Volume per atom and band gap of crystals of space group P-4m2 that contain germanium

Using VASP 6.6.1, the volume per atom and band gap of the 9 crystals of space group P-4m2 that contain germanium collected in this table were computed with PBEsol.

```
crystal     volume per atom (Å³)  band gap (eV)
SiGeSn6                     31.2           0.00
ZrSiGe2                     24.4           0.00
Si14GePb                    21.1           0.00
ZrHfPt2Ge2                  19.1           1.20
Ti2Ni2SiGe                  14.3           0.70
AlCo2SiGe2                  13.9           0.00
ZrGeO4                      10.6           1.05
HfGeO4                      10.4           1.11
TiGeO4                       9.7           1.99
```

In most cases, a larger band gap goes together with a smaller volume per atom. One deviation concerns ZrHfPt2Ge2 and AlCo2SiGe2, where the band gap is larger for ZrHfPt2Ge2 (1.20 eV, compared with 0.00 eV for AlCo2SiGe2) but the volume per atom of ZrHfPt2Ge2 (19.1 Å³) is larger than that of AlCo2SiGe2 (13.9 Å³). On average, crystals that contain silicon (5 of them) show a band gap of 0.14 eV, and the others one of 1.34 eV. Calculations of this kind do not show whether all of these crystals can be made, and some of them exist only on paper.